### Properties of point defects in crystals that contain sulfur: outward shift of the neighbours and maximum shift of a host atom

Listed here are 9 point defects in crystals that contain sulfur with their outward shift of the neighbours and maximum shift of a host atom. The values were calculated with PET-OMat-S, using UPET.

| crystal | crystal structure | defect | mean outward shift of neighbours (Å) | max. shift of a host atom (Å) |
|---|---|---|---|---|
| Na3TaS4 | P-43m | Ta vacancy, cell of 31 atoms | -0.454 | 0.5 |
| Zn3Se2S | P3m1 | S-on-Se antisite (site 1 of 2), cell of 24 atoms | -0.080 | 0.1 |
| ZnS | P6_3mc | Zn vacancy (site 3 of 3), cell of 35 atoms | -0.024 | 0.1 |
| Zn3SeS2 | P3m1 | Zn vacancy (site 2 of 6), cell of 35 atoms | 0.007 | 0.1 |
| Cd2HgS3 | P3m1 | Hg-on-Cd antisite (site 2 of 2), cell of 24 atoms | 0.021 | 0.0 |
| Zr5S8 | R-3m | Zr vacancy (site 2 of 3), cell of 25 atoms | 0.022 | 0.1 |
| Mg5ZnS6 | C2/m | Mg vacancy (site 2 of 3), cell of 23 atoms | 0.056 | 0.1 |
| CrAgS2 | R3m | S-on-Ag antisite, −2% biaxial strain in the (0001) plane, cell of 28 atoms | 0.090 | 0.8 |
| Cs2Na2TeS | P4mm | S vacancy, cell of 23 atoms | 0.103 | 0.2 |

The outward shift of the neighbours is largest for the S vacancy in Cs2Na2TeS and smallest for the Ta vacancy in Na3TaS4, the two values being 0.103 Å and -0.454 Å. Within this set, knowing the maximum shift of a host atom of a crystal says little about its outward shift of the neighbours.